For 7 crystals of space group Fmm2 that contain antimony, the volume per atom and lattice parameter b were calculated with SevenNet-l3i5 using SevenNet, and the results are collected below.

| crystal | volume per atom (Å³) | b (Å) |
|---|---|---|
| GaIn3Sb2P2 | 29.598 | 8.768 |
| Li2Ag2Sn2Sb3As | 27.347 | 9.331 |
| Li2Au2Sn2Sb3As | 26.793 | 9.829 |
| Ga3InSb2P2 | 26.423 | 8.462 |
| Au12Pb3Sb | 21.912 | 11.191 |
| Au12Sn3Sb | 20.040 | 11.993 |
| Ni8BiSbAs6 | 15.574 | 10.197 |

In most cases, the larger the lattice parameter b, the smaller the volume per atom. Li2Ag2Sn2Sb3As runs against this trend: its lattice parameter b is larger than that of Ga3InSb2P2 (9.331 Å against 8.462 Å), yet its volume per atom is larger (27.347 Å³ against 26.423 Å³). The largest volume per atom in the table belongs to GaIn3Sb2P2 (29.598 Å³), the smallest volume per atom to Ni8BiSbAs6 (15.574 Å³).